Calculated densities of states near the Fermi level for crystals that contain oxygen

With PBE+U in VASP, the densities of states near the Fermi level were calculated for 15 crystals that contain oxygen. The results are listed in the table. Before these calculations, the structures had been relaxed with PBE. No calculation gives the mean atomic mass. It is read from the formula.

```
crystal,structure,mean atomic mass (u),DOS within 0.2 eV of the Fermi level (states/eV per atom)
Sr2ZrNbO6,P4/mmm,46,0.230
GaCuO2,P3m1,41,0.245
SrTiNbSnO6,F-43m,44,0.288
NbMoO5,I4mm,38,0.293
Sr2NbSnO6,P4/mmm,48,0.302
Mn3Fe2O5,R-3m,36,0.368
Mn3Cu2O5,R-3m,37,0.372
MnO,P4_2/mmc,35,0.414
CuO,P4_2/mmc,40,0.524
Ti2NbO6,P-3m1,32,0.540
Ta2NbO6,P-3m1,61,0.559
IrSO,Cmmm,80,0.585
Sr2TiRuO6,I4/m,42,0.587
RuSO,Cmmm,50,0.682
Mn3Co2O5,R-3m,36,0.988
```

The density of states near the Fermi level ranges from 0.230 states/eV per atom for Sr2ZrNbO6 to 0.988 states/eV per atom for Mn3Co2O5. The density of states near the Fermi level and the mean atomic mass are not related in any clear way here. For IrSO, the density of states near the Fermi level is 0.585 states/eV per atom, and for Sr2TiRuO6, 0.587 states/eV per atom. These are nearly the same. The mean atomic mass values, 80 u and 42 u, are not.